The table lists the formation energy, volume per atom and net spin moment per atom of 9 crystals that contain tantalum. All values were calculated with PBE in VASP 6.6.1.

```
crystal	structure	formation energy (eV/atom)	volume per atom (Å³)	net moment per atom (μB)
TaOsSb2O8	I-4	-1.43	13.00	0.1
Ta7Mn3B8	P6/mmm	-0.71	10.95	0.1
TaVSi	Pnma	-0.62	14.70	0.0
Ta2Cr3CN4	P3m1	-0.53	9.44	0.1
TiTa2Ni4Pd5	I4/mmm	-0.43	14.01	0.0
Ta2CrCo5B2	P4/mbm	-0.34	10.99	0.4
Ta6Mn3Cr3C2	Imm2	-0.32	13.44	0.2
ZrTa2CoRu	P4/mmm	-0.23	16.60	0.0
TaNb2Ni3	Pmma	-0.16	14.37	0.0
```

The largest volume per atom in the table is that of ZrTa2CoRu, 16.60 Å³. The smallest is that of Ta2Cr3CN4, 9.44 Å³. Crystals with a larger net spin moment per atom mostly have a smaller volume per atom. Compare Ta2CrCo5B2 and Ta2Cr3CN4. The net spin moment per atom is 0.4 μB for Ta2CrCo5B2 and 0.1 μB for Ta2Cr3CN4. The volume per atom of Ta2CrCo5B2, 10.99 Å³, is nevertheless larger than that of Ta2Cr3CN4, 9.44 Å³. The mean volume per atom is 11.29 Å³ over the 3 crystals that contain chromium and 13.94 Å³ over the remaining ones. Measured volumes are usually slightly smaller than those from PBE, so the calculated densities are slightly too low.